### Density of states near the Fermi level and work function for films that contain scandium

I ran r2SCAN calculations in the unnamed plane-wave code for 10 films that contain scandium, and the table gives the resulting density of states near the Fermi level and work function. Structural relaxation was carried out separately, with PBE, prior to these calculations.

```
crystal	crystal structure	film	DOS within 0.2 eV of the Fermi level (states/eV per atom)	work function (eV)
NaY2ScS4(010)	C2/m	5.8 Å	0.4	2.56
La2ScWTe2(100)	–	9 Å, W at the surface	0.6	2.64
Sc2VN3(10-10)	–	8 Å, Sc at the surface	0.4	2.93
La2ScTaTe2(100)	–	9 Å, Ta at the surface	0.9	2.94
La2ScNbTe2(100)	–	9 Å, Nb at the surface	1.0	3.00
LaScTe(100)	–	9 Å, Sc at the surface	0.9	3.11
ScNbInC(10-10)	P6_3mc	14.1 Å	0.5	3.43
GdScSi2(010)	Amm2	12.5 Å	0.6	3.51
ScAg2(110)	I4/mmm	7.6 Å	0.8	4.04
Sc4V3In2N9(10-10)	–	8 Å, In at the surface	0.2	4.80
```

The highest density of states near the Fermi level in the table belongs to La2ScNbTe2(100) (1.0 states/eV per atom), and the lowest to Sc4V3In2N9(10-10) (0.2 states/eV per atom). Within this table, knowing the work function of a crystal tells one little about its density of states near the Fermi level. With work functions of 2.93 eV and 2.94 eV, Sc2VN3(10-10) and La2ScTaTe2(100) hardly differ in this respect, whereas their densities of states near the Fermi level of 0.4 states/eV per atom and 0.9 states/eV per atom do.